We calculated the mean nearest-neighbour distance and band gap of 10 crystals of space group P-3m1 that contain oxygen with PBE in GPAW 26.7.0, and the table summarizes the results. The mean atomic mass is included for reference. It is fixed by the formula, not computed. Keep in mind that PBE usually gives band gaps smaller than the measured values.

```
crystal      mean atomic mass (u)  mean nearest-neighbour distance (Å)  band gap (eV)
K3NaCr2O8                   26.59                                1.939            2.9
NaCoO2                      28.48                                2.062            0.9
Na3TaNb2O9                  38.65                                2.148            1.8
Rb2KCr2AgO8                 39.28                                1.972            2.4
LaTiO3                      46.95                                2.182            0.0
Ba3V2CdO9                   51.35                                2.093            1.4
HfSn2O6                     56.88                                2.197            1.4
Ba3Nb2CdO9                  56.95                                2.187            3.0
Ba3Ta2CdO9                  68.69                                2.198            3.5
Ce2YO3                      69.52                                2.415            0.0
```

Crystals with a higher mean atomic mass mostly have a larger mean nearest-neighbour distance as well, though this is a tendency and not a strict rule. The trend does not hold for Rb2KCr2AgO8 and NaCoO2. The mean atomic mass is 39.28 u for Rb2KCr2AgO8 and 28.48 u for NaCoO2, while the mean nearest-neighbour distance is 1.972 Å and 2.062 Å respectively, so the mean nearest-neighbour distance of Rb2KCr2AgO8 is smaller.

The mean nearest-neighbour distance ranges from 1.939 Å for K3NaCr2O8 to 2.415 Å for Ce2YO3. The series Ba3V2CdO9 2.093 Å, Ba3Nb2CdO9 2.187 Å, Ba3Ta2CdO9 2.198 Å replaces one element by the next one down its group each time. The mean nearest-neighbour distance goes up at each step.